Using the unnamed code, the transverse speed of sound, elastic constant C11 and lattice parameter a of the 11 crystals with the spinel structure collected in this table were computed with PBEsol.

| crystal | transverse speed of sound (km/s) | C11 (GPa) | a (Å) |
|---|---|---|---|
| In2CdS4 | 2.18 | 88 | 10.850 |
| ZnIn2S4 | 2.54 | 102 | 10.583 |
| In2FeS4 | 2.63 | 114 | 10.500 |
| CaIn2O4 | 2.65 | 160 | 9.267 |
| MgIn2O4 | 3.18 | 200 | 8.951 |
| ZnIn2O4 | 3.00 | 213 | 8.923 |
| MgV2O4 | 3.39 | 213 | 8.345 |
| MgRh2O4 | 2.83 | 235 | 8.527 |
| Ni2CuO4 | 2.70 | 241 | 8.076 |
| Mg2TiO4 | 4.77 | 252 | 8.379 |
| ZnAl2O4 | 4.75 | 291 | 8.091 |

Crystals with a larger lattice parameter a tend to have a lower elastic constant C11. This does not hold for MgRh2O4 compared with MgV2O4. With a larger lattice parameter a, 8.527 Å versus 8.345 Å, MgRh2O4 nonetheless has a higher elastic constant C11, 235 GPa versus 213 GPa.

Of all entries, Ni2CuO4 has the smallest lattice parameter a at 8.076 Å, whereas In2CdS4 reaches 10.850 Å, the largest lattice parameter a listed. Splitting the table into the 3 crystals that contain sulfur and the rest gives mean values of lattice parameter a of 10.644 Å and 8.570 Å, respectively.